**Summary of effective hole mass and minimum direct gap in crystals of three elements**

This table covers 9 crystals of three elements. Their effective hole mass and minimum direct gap were calculated in GPAW 26.7.0 at the PBEsol+D3(BJ) level. Prior to these calculations, each structure was relaxed using r2SCAN. Mean atomic masses come from the chemical formulas, not from the calculations.

```
crystal   structure  mean atomic mass (u)  hole mass (mₑ)  minimum direct gap (eV)
Si6GeC5        P31m                    25            0.54                     1.41
AlGa5N6          R3                    38            0.47                     2.33
Be2TeSe       I-42d                    56            0.40                     3.61
ZnSn2O3        C2/m                    58            0.80                     1.66
B3Sb2As        Imm2                    58            0.22                     1.20
ZnCdSe2        P3m1                    84            0.20                     0.60
ZnCd3Se4         Pm                    90            0.18                     0.53
InAlSb2        P3m1                    96            0.07                     0.32
Na2HgI4       P-42m                   108            1.03                     2.01
```

Of all entries, Na2HgI4 has the largest effective hole mass, at 1.03 mₑ, and InAlSb2 the smallest, at 0.07 mₑ. Crystals with a larger effective hole mass tend to have a larger minimum direct gap as well. Compare ZnSn2O3 and Be2TeSe: ZnSn2O3 has the larger effective hole mass, 0.80 mₑ against 0.40 mₑ, yet its minimum direct gap of 1.66 eV is smaller than the 3.61 eV found for Be2TeSe.